This table holds calculated change in volume per atom and distance to the site's neighbours for 9 point defects in crystals that contain oxygen. The method was MACE-MPA-0+D3(BJ), run in MACE 0.3.16.

```
crystal    crystal structure                                          defect  change in volume (%)  mean distance to neighbours (Å)
TiO2                    Imma     5% N, +3% biaxial strain in the (100) plane                   0.4                            1.917
ZrHfTi2O8               Cmm2                      Cl-doped, cell of 24 atoms                   5.7                            2.485
SiGeO4                  Cmmm  6.25% N, −1% biaxial strain in the (001) plane                   0.3                            1.802
Mg3Zn2O5                R-3m                      Ag-doped, cell of 40 atoms                   1.8                            2.287
HfGeO4                Pmn2_1                      Ta-doped, cell of 24 atoms                   0.0                            1.999
MgZn4O5                  R3m                                          25% Ga                   1.9                            1.990
MgGeO3                    Cm                                        16.7% Cu                  -0.4                            2.142
ScAl2GaO6              P-3m1                                        4.17% Cl                   3.5                            2.300
ZrHfO4                 P-4m2                      La-doped, cell of 24 atoms                   5.9                            2.400
```

Crystals with a larger change in volume per atom tend to have a larger distance to the site's neighbours as well. The rule is not strict. TiO2 with 5% N and MgGeO3 with 16.7% Cu break the pattern. With 0.4 % against -0.4 %, TiO2 with 5% N has the larger change in volume per atom. Its distance to the site's neighbours of 1.917 Å is smaller than the 2.142 Å of MgGeO3 with 16.7% Cu. The mean distance to the site's neighbours is 1.981 Å for the 3 crystals that contain germanium, and 2.230 Å for the rest. Cl-doped ZrHfTi2O8 has the largest distance to the site's neighbours in the table, at 2.485 Å. SiGeO4 with 6.25% N has the smallest distance to the site's neighbours, at 1.802 Å.